Zinc vacancies: defect formation energy, maximum shift of a host atom and outward shift of the neighbours

Given below are defect formation energy, maximum shift of a host atom and outward shift of the neighbours of 11 zinc vacancies, as calculated with PBE using VASP.

```
crystal    crystal structure                                                                                       defect  defect formation energy (eV)  max. shift of a host atom (Å)  mean outward shift of neighbours (Å)
ZnCdO2                    Cm                                                   Zn vacancy (site 3 of 3), cell of 35 atoms                          5.19                            1.0                                 0.457
Zn5CdO6                 P3m1                                                   Zn vacancy (site 2 of 5), cell of 35 atoms                          5.16                            0.3                                 0.289
Zn4CdO5                  R3m                                                   Zn vacancy (site 3 of 4), cell of 29 atoms                          5.43                            0.3                                 0.274
ZnO                      R3m                          Zn vacancy, +1% biaxial strain in the (111) plane, cell of 31 atoms                          2.39                            0.2                                 0.220
MgZn3O4                 P3m1                                                   Zn vacancy (site 1 of 3), cell of 31 atoms                          5.35                            0.3                                 0.188
MgZn2CdS4               P3m1                                                   Zn vacancy (site 1 of 2), cell of 31 atoms                          4.10                            0.1                                 0.093
Zn4CdSeS4               Imm2                                                   Zn vacancy (site 4 of 4), cell of 29 atoms                          4.01                            0.1                                 0.012
MgZn3HgS5                R3m                                                   Zn vacancy (site 1 of 3), cell of 29 atoms                          3.86                            0.2                                 0.011
ZnNi                  P4/mmm                          Zn vacancy, +3% biaxial strain in the (001) plane, cell of 31 atoms                          1.92                            0.0                                -0.033
Zn4TeSe3               P-43m                                                                 Zn vacancy, cell of 31 atoms                          2.80                            0.3                                -0.120
Zn2SeS                  P3m1  Zn vacancy (next to 1 S and 3 Se), −3% biaxial strain in the (0001) plane, cell of 35 atoms                          2.64                            0.2                                -0.193
```

A larger outward shift of the neighbours mostly goes with a higher defect formation energy here. The trend is not followed by the Zn vacancy in ZnO and the Zn vacancy in Zn4CdSeS4. The outward shift of the neighbours of the Zn vacancy in ZnO is larger (0.220 Å, against 0.012 Å for the Zn vacancy in Zn4CdSeS4), while the defect formation energy of the Zn vacancy in ZnO, at 2.39 eV, is lower than the 4.01 eV of the Zn vacancy in Zn4CdSeS4. The defects are neutral. Their energies are for atoms exchanged with the pure elements.